**Calculated refractive index and isotopically pure lattice thermal conductivity at 300 K of crystals that contain cadmium**

This table contains 11 crystals that contain cadmium. Their refractive index and isotopically pure lattice thermal conductivity at 300 K were not taken from experiment but calculated with PBEsol in the unnamed code.

| crystal | structure | long-wavelength refractive index | lattice thermal conductivity at 300 K, single isotopes (W/(m K)) |
|---|---|---|---|
| Zn3CdS4 | P-43m | 2.5 | 17 |
| Al4CdAs4Se | R3m | 3.0 | 12 |
| MgCdTe2 | Pmc2_1 | 2.6 | 4 |
| Zn3CdSeS3 | R3m | 2.6 | 12 |
| Mg2ZnCdS4 | P3m1 | 2.3 | 9 |
| Zn5CdSe2S4 | P3m1 | 2.6 | 9 |
| Al4CdAs4S | R3m | 3.0 | 17 |
| Mg2CdSeS2 | Cmc2_1 | 2.2 | 6 |
| Zn5Cd2S7 | R3m | 2.5 | 10 |
| CdZnS2 | P-4m2 | 2.5 | 16 |
| Mg2Zn2CdTe5 | I-4m2 | 2.7 | 6 |

When the table is divided into the 4 crystals that contain magnesium and the rest, mean values of the isotopically pure lattice thermal conductivity at 300 K of 6 W/(m K) and 13 W/(m K) are found. No clear relation between the refractive index and the isotopically pure lattice thermal conductivity at 300 K is seen in this table.